Listed here are 10 crystals of space group Cmmm together with their electronic permittivity and minimum direct gap. The calculations used PBE as implemented in Quantum ESPRESSO.

| crystal | electronic relative permittivity | minimum direct gap (eV) |
|---|---|---|
| YAl3N4 | 6.840 | 1.78 |
| ScNbN2O | 6.505 | 1.54 |
| BiSbO4 | 6.502 | 1.81 |
| Zr2HfTiO8 | 5.540 | 2.54 |
| NbAlO4 | 5.148 | 1.47 |
| HfSn3O8 | 4.665 | 1.61 |
| SiGe3O8 | 4.231 | 1.91 |
| MgHgF4 | 2.673 | 2.29 |
| MgZnF4 | 2.240 | 4.88 |
| CaMgF4 | 2.061 | 6.73 |

- At the top of the range in electronic permittivity stands YAl3N4 with 6.840. At the bottom stands CaMgF4 with 2.061.
- Crystals with a larger minimum direct gap mostly have a lower electronic permittivity.
- Compare YAl3N4 with NbAlO4. YAl3N4 has the larger minimum direct gap, 1.78 eV against 1.47 eV, and still its electronic permittivity of 6.840 is higher than the 5.148 of NbAlO4.
- The tendency also fails for BiSbO4 and HfSn3O8. Although BiSbO4 has the larger minimum direct gap of the two (1.81 eV versus 1.61 eV), its electronic permittivity is higher: 6.502 against 4.665.
- A mean electronic permittivity of 2.325 holds for the 3 crystals that contain magnesium, against 5.633 for the rest.